**Computed values of mean nearest-neighbour distance and density: crystals of space group Cmcm that contain germanium**

Calculations with PBEsol in CP2K gave the mean nearest-neighbour distance and density shown here for 6 crystals of space group Cmcm that contain germanium. Mean atomic masses are taken from the formulas, not from the calculations.

```
crystal,mean nearest-neighbour distance (Å),density (g/cm³),mean atomic mass (u)
BaGe,3.060,5.22,105.0
YGe,2.824,5.95,80.8
ZrGe,2.688,7.26,81.9
ScGe,2.687,5.18,58.8
SiGe2,2.405,4.27,57.8
Si3Ge,2.381,3.09,39.2
```

Of all entries, BaGe has the largest mean nearest-neighbour distance, 3.060 Å, and Si3Ge the smallest mean nearest-neighbour distance, 2.381 Å. The table shows a tendency for the mean nearest-neighbour distance to be larger in crystals whose mean atomic mass is higher. An exception is ZrGe: its mean atomic mass is higher than that of YGe (81.9 u against 80.8 u), but its mean nearest-neighbour distance is smaller (2.688 Å against 2.824 Å).